Table of layer spacing, mean nearest-neighbour distance and interlayer binding energy for sheets that contain sulfur

Below are 6 sheets that contain sulfur. The layer spacing, mean nearest-neighbour distance and interlayer binding energy in the table come from SevenNet-l3i5+D3(BJ) calculations run in SevenNet.

```
crystal                     form  layer spacing (Å)  mean nearest-neighbour distance (Å)  binding energy of the two layers (J/m²)
InS           parallel, S over S               8.71                                2.533                                     0.18
Ga2SeS   turned 180°, Se over Ga               7.83                                2.412                                     0.29
SnS2          parallel, S over S               6.54                                2.581                                     0.21
GeSeS     turned 180°, Se over S               6.41                                2.477                                     0.22
MoSeS        parallel, S over Mo               6.10                                2.450                                     0.51
WS2        turned 180°, S over W               6.00                                2.411                                     0.53
```

The mean nearest-neighbour distance and the interlayer binding energy tend to move in opposite directions in this table. An exception to this is SnS2 compared with InS. Its mean nearest-neighbour distance is larger (2.581 Å against 2.533 Å), and still its interlayer binding energy (0.21 J/m²) is higher than that of InS (0.18 J/m²). Compare Ga2SeS and WS2: almost equal in mean nearest-neighbour distance (2.412 Å vs. 2.411 Å), yet the interlayer binding energy differs clearly (0.29 J/m² vs. 0.53 J/m²).